**Density, volume per atom and formation energy across crystals that contain calcium**

For this table we took 7 crystals that contain calcium and ran SevenNet-l3i5 calculations in SevenNet 0.13.0 to get their density, volume per atom and formation energy. We did not compute the mean atomic mass. We just read it off the chemical formula.

| crystal | density (g/cm³) | volume per atom (Å³) | formation energy (eV/atom) | mean atomic mass (u) |
|---|---|---|---|---|
| CaC2 (I4/mmm) | 2.194 | 16.173 | -0.0677 | 21.37 |
| Ca6MgTl (R-3m) | 2.812 | 34.635 | -0.0857 | 58.64 |
| CaZrS3 (Pnma) | 3.363 | 22.464 | -1.7386 | 45.50 |
| Ca2ZrPbO6 (P4/mmm) | 5.315 | 14.826 | -2.2641 | 47.46 |
| BaCaSn2O6 (Amm2) | 5.982 | 14.181 | -2.1316 | 51.08 |
| CaHfO2F2 (R3m) | 6.393 | 12.492 | -3.6025 | 48.09 |
| BaCaMn2Bi4 (P4mm) | 7.768 | 30.013 | -0.2947 | 140.40 |

For volume per atom, the range ran from 12.492 Å³ for CaHfO2F2 up to 34.635 Å³ for Ca6MgTl. When we lined up formation energy against volume per atom, the crystals with a higher formation energy mostly had a larger volume per atom too, though not in every case. An exception we marked was CaC2. Its formation energy of -0.0677 eV/atom was higher than the -0.2947 eV/atom of BaCaMn2Bi4, but its volume per atom of 16.173 Å³ came out smaller than the 30.013 Å³ of BaCaMn2Bi4. When we split the table, the 3 crystals that contain oxygen averaged a volume per atom of 13.833 Å³ and the rest one of 25.821 Å³.